Listed here are 8 films with (001) faces with their band gap and electron affinity, calculated at the PBEsol level using GPAW. The crystal structures were relaxed beforehand with a different method, PBE.

```json
[
  {"crystal": "Si(001)", "crystal structure": "C2/m", "film": "4.7 Å, H-capped", "band gap (eV)": 1.87, "electron affinity (eV)": 3.3},
  {"crystal": "SnF2(001)", "crystal structure": "P4_12_12", "film": "6.3 Å", "band gap (eV)": 2.74, "electron affinity (eV)": 2.8},
  {"crystal": "TlCl(001)", "crystal structure": "rock salt", "film": "13.1 Å", "band gap (eV)": 2.88, "electron affinity (eV)": 2.7},
  {"crystal": "PbS(001)", "crystal structure": "rock salt", "film": "15.0 Å", "band gap (eV)": 0.79, "electron affinity (eV)": 3.6},
  {"crystal": "HfTiO4(001)", "crystal structure": "P2/c", "film": "7.7 Å", "band gap (eV)": 2.16, "electron affinity (eV)": 4.0},
  {"crystal": "GeO2(001)", "crystal structure": "P4_2/mnm", "film": "7.3 Å", "band gap (eV)": 0.27, "electron affinity (eV)": 6.6},
  {"crystal": "SiO2(001)", "crystal structure": "rutile", "film": "4.0 Å", "band gap (eV)": 1.81, "electron affinity (eV)": 5.1},
  {"crystal": "MgS(001)", "crystal structure": "rock salt", "film": "13.1 Å", "band gap (eV)": 2.67, "electron affinity (eV)": 2.9}
]
```

Crystals with a larger electron affinity mostly have a smaller band gap. The tendency does not hold for HfTiO4(001) and Si(001). The electron affinity is 4.0 eV for HfTiO4(001) and 3.3 eV for Si(001), so it is larger for HfTiO4(001), whereas the band gap of HfTiO4(001) (2.16 eV) is larger than that of Si(001) (1.87 eV). The band gap is largest for TlCl(001) and smallest for GeO2(001), with values of 2.88 eV and 0.27 eV.